I calculated the defect formation energy and outward shift of the neighbours of 21 silver vacancies with PET-OMAD-S, using UPET, and collect the results in the table below.

| crystal | crystal structure | defect | defect formation energy (eV) | mean outward shift of neighbours (Å) |
|---|---|---|---|---|
| Nb3Ag | P2/m | Ag vacancy, cell of 31 atoms | 2.29 | −0.03 |
| Ti2Ag | I4/mmm | Ag vacancy, cell of 26 atoms | 1.45 | −0.02 |
| Cu3Ag | Cu3Au type | Ag vacancy, cell of 31 atoms | 1.22 | −0.07 |
| TiAg | P4/nmm | Ag vacancy, cell of 31 atoms | 1.20 | −0.03 |
| AgPt3 | Cmmm | Ag vacancy, +0.5% biaxial strain in the (110) plane, cell of 31 atoms | 1.15 | −0.07 |
| ZrAg | P4/nmm | Ag vacancy, cell of 31 atoms | 1.00 | −0.03 |
| Ag | R-3m | Ag vacancy (site 2 of 2), cell of 26 atoms | 0.99 | −0.03 |
| YAgAu4 | F-43m | Ag vacancy, cell of 23 atoms | 0.92 | 0.00 |
| Ag3Au | I4/mmm | Ag vacancy (site 2 of 2), cell of 31 atoms | 0.90 | −0.04 |
| CdAg3 | P6_3/mmc | Ag vacancy, cell of 23 atoms | 0.81 | −0.03 |
| Li3Ag | Fm-3m | Ag vacancy, cell of 31 atoms | 0.79 | −0.06 |
| LaAgSb2 | P4/nmm | Ag vacancy, cell of 31 atoms | 0.76 | −0.02 |
| InAgAu3 | P3m1 | Ag vacancy, cell of 29 atoms | 0.73 | −0.05 |
| ZnAg | CsCl type | Ag vacancy, cell of 31 atoms | 0.72 | −0.15 |
| MgAg | R-3m | Ag vacancy, cell of 31 atoms | 0.71 | −0.01 |
| Al3Ag | Cu3Au type | Ag vacancy, cell of 31 atoms | 0.67 | −0.05 |
| AlAg | Pm | Ag vacancy (site 4 of 4), cell of 31 atoms | 0.66 | −0.05 |
| AgAu7 | Fm-3m | Ag vacancy, cell of 31 atoms | 0.65 | −0.04 |
| Ag2Au7 | P-31m | Ag vacancy, cell of 26 atoms | 0.60 | −0.04 |
| In2Ag9Sn | Cmmm | Ag vacancy (site 2 of 4), cell of 23 atoms | 0.57 | −0.03 |
| Cu2Ag10Sn3Sb | Pm | Ag vacancy (site 7 of 10), cell of 31 atoms | 0.30 | −0.04 |

Across this set, the defect formation energy does not follow the outward shift of the neighbours in any clear way. I find the highest defect formation energy for the Ag vacancy in Nb3Ag (2.29 eV) and the lowest defect formation energy for the Ag vacancy in Cu2Ag10Sn3Sb (0.30 eV). The defects considered here carry no charge. Their energies are referenced to the pure elements, with which atoms are exchanged.